The following table gives volume per atom, density and elastic constant C11 for 10 crystals of space group P-6m2 that contain nickel, as calculated by UPET at the PET-OMat-S level.

| crystal | volume per atom (Å³) | density (g/cm³) | C11 (GPa) |
|---|---|---|---|
| NiCuSn2 | 18.30 | 8.16 | 121 |
| In2Ni3Cu | 14.32 | 9.07 | 143 |
| In3Ni6Cu2Ag | 16.00 | 8.06 | 173 |
| CdNi2Cu2Ge | 13.41 | 8.86 | 187 |
| Ni4HgGe | 13.11 | 10.73 | 214 |
| Al2Ni7Sn2 | 13.53 | 7.83 | 238 |
| Co6NiAg | 11.73 | 9.21 | 262 |
| CoNiPd2Ge2 | 13.46 | 9.78 | 274 |
| Fe5Ni | 10.42 | 8.97 | 296 |
| NiIrRu2 | 13.38 | 14.05 | 476 |

The largest value of elastic constant C11 belongs to NiIrRu2 (476 GPa), the smallest to NiCuSn2 (121 GPa). Crystals with a higher elastic constant C11 tend to have a smaller volume per atom. CoNiPd2Ge2 and Ni4HgGe do not follow this tendency. The elastic constant C11 of CoNiPd2Ge2 is higher (274 GPa vs. 214 GPa), yet its volume per atom is larger than that of Ni4HgGe (13.46 Å³ vs. 13.11 Å³). Mean elastic constant C11: 156 GPa for the 4 crystals that contain copper, 293 GPa for the rest.